Computed density of states near the Fermi level, density and volume per atom for crystals of space group P4/nmm

Calculated values of density of states near the Fermi level, density and volume per atom for 13 crystals of space group P4/nmm are given below. All runs used r2SCAN in VASP.

\begin{tabular}{lrrr}
\hline
crystal & DOS within 0.2 eV of the Fermi level (states/eV per atom) & density (g/cm³) & volume per atom (Å³) \\
\hline
TiAlN2 & 0.183 & 4.8 & 8.938 \\
TaRuN & 0.575 & 13.7 & 11.999 \\
HgHF & 0.161 & 10.0 & 12.249 \\
Co2As & 0.639 & 8.7 & 12.285 \\
ZrNiP2 & 0.388 & 6.1 & 14.455 \\
ZrTaN & 0.571 & 10.7 & 14.808 \\
TiSi & 0.938 & 4.2 & 15.039 \\
TiGa & 0.890 & 6.0 & 16.287 \\
ZrCuGe2 & 0.393 & 7.6 & 16.480 \\
ThIr2Si2 & 0.464 & 12.9 & 17.365 \\
TaAg & 0.786 & 13.5 & 17.721 \\
ZrTl & 1.036 & 10.3 & 23.808 \\
ThSb2 & 0.372 & 8.8 & 29.811 \\
\hline
\end{tabular}

The density ranged from 4.2 g/cm³ for TiSi up to 13.7 g/cm³ for TaRuN. No clear tendency linked the density to the volume per atom among these crystals. Relation used: density equals mean atomic mass (u) over volume per atom (Å³), times 1.6605 for g/cm³. The volume per atom of ZrTaN (14.808 Å³) was close to that of TiSi (15.039 Å³). Their density still differed clearly, at 10.7 g/cm³ against 4.2 g/cm³.